The mean nearest-neighbour distance, Fermi velocity and density of states near the Fermi level shown below were computed for 12 crystals of two elements using PBE+U in the unnamed plane-wave code. Unlike the other columns, the mean atomic mass is fixed by the formula and needs no calculation.

```json
[
  {"crystal": "Mg3Al (Cu3Au type)", "mean nearest-neighbour distance (Å)": 3.100, "mean Fermi velocity (×10⁵ m/s)": 10.3, "DOS within 0.2 eV of the Fermi level (states/eV per atom)": 0.4, "mean atomic mass (u)": 25.0},
  {"crystal": "Mg3Cd (Cu3Au type)", "mean nearest-neighbour distance (Å)": 3.152, "mean Fermi velocity (×10⁵ m/s)": 10.6, "DOS within 0.2 eV of the Fermi level (states/eV per atom)": 0.4, "mean atomic mass (u)": 46.3},
  {"crystal": "NdS (rock salt)", "mean nearest-neighbour distance (Å)": 2.872, "mean Fermi velocity (×10⁵ m/s)": 6.9, "DOS within 0.2 eV of the Fermi level (states/eV per atom)": 0.6, "mean atomic mass (u)": 88.2},
  {"crystal": "GdCd (CsCl type)", "mean nearest-neighbour distance (Å)": 3.277, "mean Fermi velocity (×10⁵ m/s)": 4.3, "DOS within 0.2 eV of the Fermi level (states/eV per atom)": 0.7, "mean atomic mass (u)": 134.8},
  {"crystal": "NdSe (rock salt)", "mean nearest-neighbour distance (Å)": 2.989, "mean Fermi velocity (×10⁵ m/s)": 5.8, "DOS within 0.2 eV of the Fermi level (states/eV per atom)": 0.7, "mean atomic mass (u)": 111.6},
  {"crystal": "FeO (rock salt)", "mean nearest-neighbour distance (Å)": 2.171, "mean Fermi velocity (×10⁵ m/s)": 3.0, "DOS within 0.2 eV of the Fermi level (states/eV per atom)": 0.7, "mean atomic mass (u)": 35.9},
  {"crystal": "TmMg3 (Cu3Au type)", "mean nearest-neighbour distance (Å)": 3.360, "mean Fermi velocity (×10⁵ m/s)": 6.5, "DOS within 0.2 eV of the Fermi level (states/eV per atom)": 0.7, "mean atomic mass (u)": 60.5},
  {"crystal": "LuMg3 (Cu3Au type)", "mean nearest-neighbour distance (Å)": 3.260, "mean Fermi velocity (×10⁵ m/s)": 5.4, "DOS within 0.2 eV of the Fermi level (states/eV per atom)": 0.8, "mean atomic mass (u)": 62.0},
  {"crystal": "Mg3Sc (Cu3Au type)", "mean nearest-neighbour distance (Å)": 3.195, "mean Fermi velocity (×10⁵ m/s)": 4.3, "DOS within 0.2 eV of the Fermi level (states/eV per atom)": 0.9, "mean atomic mass (u)": 29.5},
  {"crystal": "NdTe (rock salt)", "mean nearest-neighbour distance (Å)": 3.185, "mean Fermi velocity (×10⁵ m/s)": 4.1, "DOS within 0.2 eV of the Fermi level (states/eV per atom)": 1.0, "mean atomic mass (u)": 135.9},
  {"crystal": "ScCd (CsCl type)", "mean nearest-neighbour distance (Å)": 3.068, "mean Fermi velocity (×10⁵ m/s)": 3.3, "DOS within 0.2 eV of the Fermi level (states/eV per atom)": 1.1, "mean atomic mass (u)": 78.7},
  {"crystal": "CoO (rock salt)", "mean nearest-neighbour distance (Å)": 2.136, "mean Fermi velocity (×10⁵ m/s)": 1.1, "DOS within 0.2 eV of the Fermi level (states/eV per atom)": 2.3, "mean atomic mass (u)": 37.5}
]
```

Of all entries, Mg3Cd shows the highest Fermi velocity and CoO the lowest. The density of states near the Fermi level and the Fermi velocity broadly move in opposite directions: where the density of states near the Fermi level is higher, the Fermi velocity is usually lower.

Not every pair follows this pattern. Although Mg3Sc has a higher density of states near the Fermi level than FeO, 0.9 states/eV per atom versus 0.7 states/eV per atom, its Fermi velocity of 4.3 ×10⁵ m/s is higher than that of FeO, which is 3.0 ×10⁵ m/s. For the 5 entries that contain magnesium, the mean Fermi velocity comes to 7.4 ×10⁵ m/s. The other entries average 4.1 ×10⁵ m/s.